## Table of volume per atom and density for crystals of space group Pm-3m

This entry covers 6 crystals of space group Pm-3m. Their volume per atom and density come from RPBE calculations run in GPAW 26.7.0. Keep in mind that the mean atomic mass comes straight from the formula, not from the calculations.

| crystal | mean atomic mass (u) | volume per atom (Å³) | density (g/cm³) |
|---|---|---|---|
| HfTa3C4 | 96 | 11.7 | 13.7 |
| Sb | 122 | 30.8 | 6.6 |
| MgNi3C | 42 | 11.4 | 6.2 |
| Ge4Te3S | 88 | 26.2 | 5.6 |
| Ge4TeS3 | 64 | 22.7 | 4.7 |
| Mg3ZnO4 | 25 | 10.1 | 4.2 |

The volume per atom ranges from 10.1 Å³ for Mg3ZnO4 up to 30.8 Å³ for Sb. As a rule, the volume per atom and the mean atomic mass go up together here, though not in every case. It does not hold for Ge4Te3S and HfTa3C4. Here the crystal with the larger volume per atom, Ge4Te3S (26.2 Å³ against 11.7 Å³), is also the one whose mean atomic mass is lower (88 u against 96 u).